This entry collects volume per atom and density of 6 crystals of space group Fmmm that contain tin. We calculated everything with PBE, using the unnamed plane-wave code. The column for mean atomic mass is just taken from the formula, no calculation involved.

| crystal | volume per atom (Å³) | density (g/cm³) | mean atomic mass (u) |
|---|---|---|---|
| Ge2Sn | 22.1 | 6.6 | 88.0 |
| GeSn2 | 25.1 | 6.8 | 103.3 |
| SnSe2 | 25.5 | 6.0 | 92.2 |
| Sn | 27.4 | 7.2 | 118.7 |
| Ge2Sn3 | 24.3 | 6.8 | 100.3 |
| Ga2SnO4 | 20.6 | 3.7 | 46.0 |

Of all crystals in the table, Sn has the highest density (7.2 g/cm³) and Ga2SnO4 the lowest density (3.7 g/cm³). Mean atomic mass and density tend to go up together here: where the mean atomic mass is higher, the density is mostly higher as well. Compare SnSe2 with Ge2Sn: mean atomic mass is 92.2 u and 88.0 u, density is 6.0 g/cm³ and 6.6 g/cm³. So SnSe2 has the higher mean atomic mass but the lower density. The lower density of SnSe2 comes from its atoms taking up more room: 25.5 Å³ per atom for SnSe2, 22.1 Å³ for Ge2Sn. That outweighs the heavier atoms, since density is mean atomic mass over volume per atom.